Calculations with MACE at the MACE-MPA-0 level have now been completed for 15 crystals that contain cobalt, and the table gives their density, formation energy and mean nearest-neighbour distance. As for the mean atomic mass, it is given by the formula rather than computed.

| crystal | structure | density (g/cm³) | formation energy (eV/atom) | mean nearest-neighbour distance (Å) | mean atomic mass (u) |
|---|---|---|---|---|---|
| CoNi2Ru2Si10 | R3m | 5.2 | -0.37 | 2.35 | 44.0 |
| AlCo4Ge3 | R3 | 8.1 | -0.31 | 2.37 | 60.1 |
| CoNiSi2 | P4/mmm | 6.7 | -0.36 | 2.40 | 43.4 |
| Co2Pd3Si10 | I4/mmm | 5.3 | -0.30 | 2.42 | 47.9 |
| Al2Ga2CoAu | R-3m | 7.2 | -0.31 | 2.42 | 74.9 |
| MnCo3Ge3Pb | R3 | 9.4 | 0.05 | 2.43 | 82.1 |
| Fe5Co3 | Im-3m | 8.1 | -0.05 | 2.48 | 57.0 |
| Fe3Co2Rh | Pmma | 8.7 | -0.04 | 2.50 | 64.7 |
| CoNi2Cu3 | P3m1 | 8.9 | 0.03 | 2.50 | 61.2 |
| Al4Co2NiPt | P4/mmm | 8.0 | -0.70 | 2.50 | 59.9 |
| CoCu3 | P-6m2 | 8.9 | 0.08 | 2.53 | 62.4 |
| LaCo5 | P6/mmm | 8.2 | -0.01 | 2.53 | 72.3 |
| FeCoNiPt | P4/mmm | 12.1 | -0.09 | 2.55 | 92.1 |
| TiCo2W | P4/mmm | 11.1 | -0.13 | 2.57 | 87.4 |
| Sc2CoSn | P4/mmm | 5.8 | -0.47 | 2.81 | 66.9 |

With some exceptions, the crystals whose density is higher also show a higher formation energy. The trend does not hold for Al4Co2NiPt and Co2Pd3Si10. Although Al4Co2NiPt has the higher density (8.0 g/cm³ against 5.3 g/cm³), its formation energy is lower: -0.70 eV/atom against -0.30 eV/atom.

Another exception concerns TiCo2W and LaCo5. With 11.1 g/cm³ against 8.2 g/cm³, TiCo2W has the higher density of the two, but its formation energy (-0.13 eV/atom) is lower than that of LaCo5 (-0.01 eV/atom). Close in density, at 8.1 g/cm³ and 8.0 g/cm³, AlCo4Ge3 and Al4Co2NiPt still lie well apart in formation energy, with -0.31 eV/atom and -0.70 eV/atom.